Calculations with PBEsol in GPAW supplied the maximum shift of a host atom and defect formation energy of the 16 lithium interstitials shown in the table.

| crystal | crystal structure | defect | max. shift of a host atom (Å) | defect formation energy (eV) |
|---|---|---|---|---|
| ZnGeAs2 | R3m | Li interstitial, cell of 29 atoms | 0.07 | −0.9 |
| Al2AsP | R3m | Li interstitial, cell of 29 atoms | 0.06 | 0.2 |
| Pb2SeS | R-3m | Li interstitial, cell of 29 atoms | 0.29 | −0.3 |
| SiGe | C2/m | Li interstitial, cell of 33 atoms | 0.10 | 0.2 |
| Ga5BAs6 | P3m1 | Li interstitial, cell of 49 atoms | 0.63 | −0.4 |
| Si14GeSn | P-42m | Li interstitial, cell of 33 atoms | 0.07 | 0.0 |
| ZnS | wurtzite | Li interstitial, cell of 37 atoms | 0.14 | 1.1 |
| Ga2SeS2 | Cc | Li interstitial, cell of 31 atoms | 0.31 | −0.6 |
| Ge | diamond | Li interstitial, cell of 33 atoms | 0.09 | 0.2 |
| Cd6SeS5 | P3m1 | Li interstitial, cell of 37 atoms | 0.22 | −0.1 |
| Li2Si | R-3m | Li interstitial, cell of 25 atoms | 0.14 | −0.4 |
| Si2GeSn | P-4m2 | Li interstitial, cell of 33 atoms | 0.05 | 0.0 |
| ZnSe | zinc blende | Li interstitial, cell of 33 atoms | 0.07 | 0.6 |
| ZnCdHg2S4 | Amm2 | Li interstitial, cell of 33 atoms | 0.11 | −0.7 |
| NaCl | rock salt | Li interstitial, cell of 33 atoms | 0.36 | 1.8 |
| Ga2TeS2 | I4_1md | Li interstitial, cell of 31 atoms | 0.13 | −0.3 |

The maximum shift of a host atom is largest for the Li interstitial in Ga5BAs6, with 0.63 Å, and smallest for the Li interstitial in Si2GeSn, with 0.05 Å. The table shows no clear relation between the maximum shift of a host atom and the defect formation energy. Of the entries, 3 contain gallium. Their maximum shift of a host atom averages 0.36 Å, against 0.14 Å for the others. The energies listed apply to neutral defects, taking the pure elements as the source and sink of exchanged atoms.